We report the density, volume per atom and maximum zone-centre phonon frequency without LO shift of 17 crystals of space group Pm, calculated at the MACE-MPA-0 level with MACE.

\begin{tabular}{lrrr}
\hline
crystal & density (g/cm³) & volume per atom (Å³) & max. phonon at Γ, no LO shift (cm⁻¹) \\
\hline
NiIrSiGe & 10.414 & 14.018 & 386.85 \\
Mg3CdHg4O8 & 7.397 & 15.653 & 564.61 \\
GeSn5N8 & 5.659 & 16.312 & 736.20 \\
Al3Ga3In2N8 & 5.343 & 12.273 & 755.85 \\
PtIr3Si3Ge & 12.823 & 15.031 & 400.75 \\
Ti4Ni3IrSi4 & 6.824 & 13.629 & 380.01 \\
Zr2HfSiO8 & 6.066 & 11.794 & 838.10 \\
Al4Te2SeS & 3.379 & 29.128 & 378.68 \\
Ni3PdGe4 & 8.246 & 14.425 & 250.05 \\
Fe3Pt5 & 16.284 & 14.569 & 257.67 \\
TiSi2SnO8 & 4.969 & 9.768 & 862.96 \\
Ba2Sc4ZrTiO12 & 4.950 & 13.175 & 656.67 \\
HfTaSiGe & 11.470 & 16.655 & 368.07 \\
ZnSiH2O4 & 4.241 & 7.805 & 2713.05 \\
HfSi5C6 & 4.726 & 11.449 & 791.67 \\
Mn2ZnCdS4 & 3.816 & 22.622 & 297.30 \\
Hf2TaNiSi4 & 9.568 & 15.381 & 406.07 \\
\hline
\end{tabular}

Crystals with a higher maximum zone-centre phonon frequency without LO shift tend to have a smaller volume per atom. An exception is GeSn5N8, whose maximum zone-centre phonon frequency without LO shift of 736.20 cm⁻¹ exceeds that of Ti4Ni3IrSi4 (380.01 cm⁻¹), yet whose volume per atom (16.312 Å³) is larger than that of Ti4Ni3IrSi4 (13.629 Å³).

Ti4Ni3IrSi4 and Al4Te2SeS have nearly equal maximum zone-centre phonon frequencies without LO shift (380.01 cm⁻¹ and 378.68 cm⁻¹) but clearly different volumes per atom (13.629 Å³ and 29.128 Å³). Across the set, maximum zone-centre phonon frequency without LO shift spans 250.05 cm⁻¹ (Ni3PdGe4) to 2713.05 cm⁻¹ (ZnSiH2O4). Among the 5 crystals that contain oxygen, the mean maximum zone-centre phonon frequency without LO shift is 1127.08 cm⁻¹. For all others it is 450.76 cm⁻¹.